# Table of minimum direct gaps for crystals of three elements

The table lists the minimum direct gaps of 7 crystals of three elements, calculated with CAM-B3LYP in VASP. The structures were not relaxed with the method used here but with HSE06. The mean atomic mass is given by the composition and needs no calculation.

```
crystal	structure	mean atomic mass (u)	minimum direct gap (eV)
ZnGeO3	Amm2	37.2	6.51
ZnSnO3	Amm2	46.4	5.22
CuScO2	R-3m	35.1	6.99
GeCO4	I-4	24.8	10.69
ZnSiO3	Amm2	28.3	8.06
SiGeO4	I-4	27.5	9.98
CaTiO3	I4/mcm	27.2	6.88
```

As a tendency, the minimum direct gap and the mean atomic mass move in opposite directions. Compared with CaTiO3, ZnSiO3 goes against the tendency. Its minimum direct gap is larger (8.06 eV against 6.88 eV), but its mean atomic mass is higher (28.3 u against 27.2 u).